Change in volume per atom, distance to the site's neighbours and maximum gap near the Fermi level of silicon-doped crystals that contain oxygen

Each row of the table is one of 12 silicon-doped crystals that contain oxygen, and the columns give the change in volume per atom, distance to the site's neighbours and maximum gap near the Fermi level. These values were obtained by calculation with PBEsol in VASP 6.6.1.

<table>
<tr><th>crystal</th><th>crystal structure</th><th>defect</th><th>change in volume (%)</th><th>mean distance to neighbours (Å)</th><th>max. gap near the Fermi level (eV)</th></tr>
<tr><td>GaInO3</td><td>R32</td><td>Si-doped, cell of 40 atoms</td><td>-0.18</td><td>1.85</td><td>1.461</td></tr>
<tr><td>GaIn3O6</td><td>R3</td><td>Si-doped, cell of 40 atoms</td><td>-0.44</td><td>1.85</td><td>1.208</td></tr>
<tr><td>Sc2GaInO6</td><td>R3</td><td>Si-doped, cell of 40 atoms</td><td>-0.18</td><td>1.84</td><td>2.995</td></tr>
<tr><td>GeSnO4</td><td>Pmn2_1</td><td>Si-doped, cell of 24 atoms</td><td>-5.23</td><td>1.83</td><td>1.347</td></tr>
<tr><td>MnNiO3</td><td>R-3</td><td>Si-doped, cell of 40 atoms</td><td>0.19</td><td>1.83</td><td>0.484</td></tr>
<tr><td>AlFeBi2O6</td><td>R3</td><td>Si-doped, cell of 40 atoms</td><td>-0.57</td><td>1.82</td><td>0.567</td></tr>
<tr><td>LaAlO3</td><td>R-3c</td><td>Si-doped, cell of 40 atoms</td><td>-1.13</td><td>1.80</td><td>3.551</td></tr>
<tr><td>AlInCdO4</td><td>R3m</td><td>Si-doped, cell of 28 atoms</td><td>-0.02</td><td>1.77</td><td>0.932</td></tr>
<tr><td>KPTeH2O3</td><td>Cm</td><td>Si-doped, cell of 32 atoms</td><td>1.41</td><td>1.65</td><td>2.852</td></tr>
<tr><td>AlBO3</td><td>R-3c</td><td>Si-doped, cell of 40 atoms</td><td>2.43</td><td>1.65</td><td>4.226</td></tr>
<tr><td>Ag2CO3</td><td>P2_1/m</td><td>Si-doped, cell of 36 atoms</td><td>1.31</td><td>1.62</td><td>0.291</td></tr>
<tr><td>NaNO3</td><td>R-3c</td><td>Si-doped, cell of 30 atoms</td><td>3.20</td><td>1.57</td><td>2.991</td></tr>
</table>

Sort the rows by change in volume per atom and the distance to the site's neighbours mostly drops as you go, so a larger change in volume per atom usually means a smaller distance to the site's neighbours. Si-doped GaInO3 and Si-doped LaAlO3 run against this tendency. Si-doped GaInO3 has the larger change in volume per atom of the two (-0.18 % and -1.13 %), while its distance to the site's neighbours is larger (1.85 Å and 1.80 Å). The 3 crystals that contain gallium have a mean distance to the site's neighbours of 1.85 Å. For the others the mean is 1.73 Å.